Calculated Fermi velocity, product of resistivity and mean free path, Drude plasma energy and density of states near the Fermi level of crystals with the bcc structure

Using Elk 10.4.9 at the AM05 level, I obtained the Fermi velocity, product of resistivity and mean free path, Drude plasma energy and density of states near the Fermi level for 7 crystals with the bcc structure, as tabulated below. All structures were relaxed with PBEsol prior to the calculations reported here.

| crystal | mean Fermi velocity (×10⁵ m/s) | resistivity × mean free path (×10⁻¹⁶ Ω m²) | Drude plasma energy (eV) | DOS within 0.2 eV of the Fermi level (states/eV per atom) |
|---|---|---|---|---|
| Ta | 6.130 | 4.1 | 9.068 | 1.30 |
| W | 8.226 | 8.0 | 7.768 | 0.45 |
| Ba | 3.660 | 22.6 | 3.051 | 1.24 |
| Sr | 2.858 | 31.1 | 2.538 | 1.16 |
| Nb | 5.710 | 3.8 | 9.413 | 1.49 |
| Mo | 8.058 | 5.9 | 8.806 | 0.61 |
| Na | 10.554 | 14.0 | 6.018 | 0.46 |

I find the largest product of resistivity and mean free path for Sr and the smallest for Nb, at 31.1 ×10⁻¹⁶ Ω m² and 3.8 ×10⁻¹⁶ Ω m² respectively. Sorting the crystals by Drude plasma energy gives exactly the reverse of their order by product of resistivity and mean free path.